# Crystals of space group P3m1: calculated Poisson's ratio and shear modulus

The table below lists the Poisson's ratio and shear modulus of 17 crystals of space group P3m1, all of which were calculated with PET-OMat-S in UPET.

\begin{tabular}{lrr}
\hline
crystal & Poisson's ratio & shear modulus (GPa) \\
\hline
MgCdHgTe3 & 0.334 & 12.71 \\
MgCd5Te3Se3 & 0.343 & 13.60 \\
Mg2SeS & 0.350 & 16.39 \\
Cd4Hg2SeS5 & 0.348 & 16.80 \\
AgPd2Sn2 & 0.376 & 25.95 \\
Si4Ge5Sn2C & 0.300 & 29.50 \\
NiSnN2 & 0.390 & 34.71 \\
MnZn5O6 & 0.355 & 39.28 \\
Fe2Co7Pd & 0.339 & 53.09 \\
CuAg2Ir3 & 0.335 & 70.01 \\
Ni2CuPt & 0.333 & 72.41 \\
AgRhIr2 & 0.317 & 87.69 \\
NiCuRu & 0.299 & 91.98 \\
HfNbRuN3 & 0.317 & 110.12 \\
ZrVN2 & 0.282 & 117.90 \\
MnFeCo & 0.234 & 122.55 \\
HfTiNbN3 & 0.293 & 126.65 \\
\hline
\end{tabular}

The shear modulus spans a range from 12.71 GPa for MgCdHgTe3 up to 126.65 GPa for HfTiNbN3. As a rule, though not without exceptions, the crystals with a higher Poisson's ratio are those with a lower shear modulus. An exception to the trend appears when NiSnN2 is compared with MgCdHgTe3. The Poisson's ratio of NiSnN2, 0.390, is higher than that of MgCdHgTe3, 0.334, and still its shear modulus is higher, 34.71 GPa against 12.71 GPa. The same kind of deviation also occurs for CuAg2Ir3 relative to Si4Ge5Sn2C, where a higher Poisson's ratio (0.335 versus 0.300) is accompanied by a shear modulus that is higher (70.01 GPa versus 29.50 GPa). For the 3 crystals that contain magnesium, the mean shear modulus is 14.23 GPa, and for all other crystals in the table it is 71.33 GPa.